For 8 films with (010) faces, the minimum direct gap, ionisation energy and electron affinity were calculated with SCAN, using VASP. The results are given in the following table. The structures used were those relaxed previously with PBE, a separate method.

| crystal | crystal structure | film | minimum direct gap (eV) | ionisation energy (eV) | electron affinity (eV) |
|---|---|---|---|---|---|
| Sc3InN4(010) | P2_1/m | 8.1 Å | 0.928 | 3.925 | 3.0 |
| Al2InAs3(010) | Imm2 | 6.2 Å | 0.935 | 5.389 | 5.0 |
| BeCd2Se2S(010) | Imm2 | 12.3 Å | 1.715 | 5.682 | 4.0 |
| TiSnO4(010) | Cmmm | 10.1 Å | 1.928 | 7.499 | 5.6 |
| AlGa2As2P(010) | Imm2 | 4.0 Å | 1.999 | 5.527 | 3.5 |
| Zn2Cd3TeSe4(010) | Cm | 4.3 Å | 2.340 | 5.939 | 3.6 |
| NbVO5(010) | Cm | 7.5 Å | 2.356 | 7.384 | 5.1 |
| PbCO3(010) | Pnma | 5.2 Å | 4.146 | 6.978 | 2.9 |

The largest minimum direct gap in the table is that of PbCO3(010), at 4.146 eV, and the smallest is that of Sc3InN4(010), at 0.928 eV. The data show that a larger minimum direct gap is usually found alongside a higher ionisation energy. Against the tendency, TiSnO4(010) shows a higher ionisation energy than Zn2Cd3TeSe4(010) (7.499 eV against 5.939 eV) together with a smaller minimum direct gap (1.928 eV against 2.340 eV). The 3 crystals that contain oxygen have a mean minimum direct gap of 2.810 eV. The others have a mean of 1.583 eV.